**Crystals that contain sulfur: minimum optical phonon frequencies**

We run VASP with r2SCAN on 9 crystals that contain sulfur and report their calculated minimum optical phonon frequencies in the table. The column for mean atomic mass follows directly from each formula and involves no calculation of the crystal.

| crystal | min. optical phonon at Γ (cm⁻¹) | mean atomic mass (u) |
|---|---|---|
| TiS (WC type) | 324 | 39.96 |
| Cd2HgS3 (I-4m2) | 29 | 86.93 |
| GeSnSeS (R3m) | 57 | 75.59 |
| Sn4Se3S (Pm-3m) | -103 | 92.98 |
| CdPbS2 (P4/mmm) | 29 | 95.93 |
| Cd4TeS3 (P-4m2) | 34 | 84.18 |
| GaCuS2 (P4/mmm) | 38 | 49.35 |
| PdS (NiAs type) | 86 | 69.24 |
| Hg3TeS2 (I-4m2) | 12 | 132.25 |

Crystals with a higher mean atomic mass mostly have a lower minimum optical phonon frequency. An exception is GeSnSeS, whose mean atomic mass of 75.59 u is higher than that of GaCuS2 (49.35 u), while its minimum optical phonon frequency, 57 cm⁻¹, is higher than that of GaCuS2, 38 cm⁻¹. We report imaginary phonon frequencies as negative values in the table. Any such value means that the structure is not stable in this form.